Table of density and lattice parameter a for crystals of space group Pnnm that contain selenium

For 6 crystals of space group Pnnm that contain selenium, density and lattice parameter a as calculated with PET-OMat-S using UPET. The mean atomic mass is not calculated but taken from the formula.

| crystal | density (g/cm³) | mean atomic mass (u) | a (Å) |
|---|---|---|---|
| FeSe2 | 7.134 | 71.26 | 4.809 |
| NiSe2 | 6.632 | 72.21 | 4.932 |
| CoSe2 | 6.934 | 72.29 | 4.873 |
| PdSe2 | 6.920 | 88.12 | 5.163 |
| PtSe2 | 9.178 | 117.67 | 5.400 |
| AuSe2 | 7.209 | 118.30 | 5.139 |

PtSe2 has the largest lattice parameter a (5.400 Å), and FeSe2 has the smallest lattice parameter a (4.809 Å). Lattice parameter a and mean atomic mass tend to rise together in this table. For NiSe2 the lattice parameter a is larger than for CoSe2 (4.932 Å, 4.873 Å), but the mean atomic mass is lower (72.21 u, 72.29 u).